The table below lists volume per atom and density for 13 crystals of three elements, calculated with PBEsol in the unnamed code. The mean atomic mass needs no calculation. It is fixed by the formula.

| crystal | structure | mean atomic mass (u) | volume per atom (Å³) | density (g/cm³) |
|---|---|---|---|---|
| Mg2CdSe3 | Cc | 66.3 | 26.77 | 4.114 |
| Cr3AgN | P-4m2 | 55.6 | 11.78 | 7.835 |
| Ti2SiC | R-3m | 34.0 | 12.73 | 4.428 |
| Ti2InNi2 | P4_2/mnm | 65.6 | 14.46 | 7.533 |
| BaAgP | P6_3/mmc | 92.1 | 25.04 | 6.106 |
| Zn7CdO8 | Amm2 | 43.6 | 12.22 | 5.928 |
| WMo2O9 | Cmmm | 43.3 | 14.91 | 4.825 |
| Co5Si3Ge2 | C2/m | 52.4 | 11.08 | 7.857 |
| FeCoPt2 | P4/mmm | 126.2 | 13.19 | 15.891 |
| Hf4Si3Ge | P2/m | 108.9 | 17.30 | 10.447 |
| ScTaC2 | P4/mmm | 62.5 | 11.29 | 9.193 |
| Ti3CN2 | C2/m | 30.6 | 9.48 | 5.363 |
| LuInTe2 | I4/mcm | 136.2 | 30.97 | 7.305 |

In most pairs of crystals, the one with the higher mean atomic mass also has the larger volume per atom. Compare ScTaC2 and WMo2O9: ScTaC2 has the higher mean atomic mass (62.5 u, 43.3 u), yet its volume per atom of 11.29 Å³ is smaller than that of WMo2O9, 14.91 Å³.

Another exception: Co5Si3Ge2 has a higher mean atomic mass than Ti2SiC (52.4 u versus 34.0 u), while its volume per atom is smaller (11.08 Å³ versus 12.73 Å³). A similar mean atomic mass does not mean a similar volume per atom: Mg2CdSe3 and Ti2InNi2 have 66.3 u and 65.6 u, but 26.77 Å³ and 14.46 Å³. At the top of the volume per atom range is LuInTe2 with 30.97 Å³. At the bottom is Ti3CN2 with 9.48 Å³.